Below are 12 fluorine interstitials. Their maximum shift of a host atom and maximum gap near the Fermi level come from calculations with PBEsol in VASP.

| crystal | crystal structure | defect | max. shift of a host atom (Å) | max. gap near the Fermi level (eV) |
|---|---|---|---|---|
| MgF2 | P4_2/mnm | F interstitial, −2.4% biaxial strain in the (001) plane, cell of 25 atoms | 0.908 | 5.796 |
| Mg2SiO4 | spinel | F interstitial, cell of 29 atoms | 1.075 | 2.453 |
| MgZnO2 | P3m1 | F interstitial, cell of 37 atoms | 0.195 | 1.766 |
| Al2InN3 | P3m1 | F interstitial, cell of 37 atoms | 0.141 | 1.483 |
| CaTe | rock salt | F interstitial, cell of 33 atoms | 0.333 | 1.369 |
| Si3GeO8 | C2 | F interstitial, cell of 25 atoms | 0.621 | 4.490 |
| MgTe | wurtzite | F interstitial, cell of 37 atoms | 0.647 | 2.352 |
| Al3SbAs2 | P3m1 | F interstitial, cell of 37 atoms | 0.353 | 0.573 |
| Si4SnC5 | P3m1 | F interstitial, cell of 31 atoms | 0.135 | 1.197 |
| Li8TiO6 | P6_3cm | F interstitial, cell of 31 atoms | 1.835 | 2.704 |
| Hf3TiO8 | I-42m | F interstitial, cell of 25 atoms | 0.890 | 1.954 |
| GeO2 | P4_12_12 | F interstitial, cell of 25 atoms | 0.580 | 2.548 |

Crystals with a larger maximum shift of a host atom mostly have a larger maximum gap near the Fermi level as well. This is a trend, not a strict rule. An exception is the F interstitial in Mg2SiO4. Its maximum shift of a host atom is larger than that of the F interstitial in Si3GeO8, at 1.075 Å against 0.621 Å. Its maximum gap near the Fermi level is smaller, though, at 2.453 eV against 4.490 eV. The F interstitial in Al3SbAs2 and the F interstitial in Al2InN3 do not follow the trend either. The maximum gap near the Fermi level of the F interstitial in Al3SbAs2 (0.573 eV) is smaller than the maximum gap near the Fermi level of the F interstitial in Al2InN3 (1.483 eV). This is even though the maximum shift of a host atom of the F interstitial in Al3SbAs2 (0.353 Å) is larger than that of the F interstitial in Al2InN3 (0.141 Å). In the table, the maximum gap near the Fermi level ranges from 0.573 eV for the F interstitial in Al3SbAs2 to 5.796 eV for the F interstitial in MgF2. So the F interstitial in MgF2 has the largest maximum gap near the Fermi level and the F interstitial in Al3SbAs2 the smallest maximum gap near the Fermi level.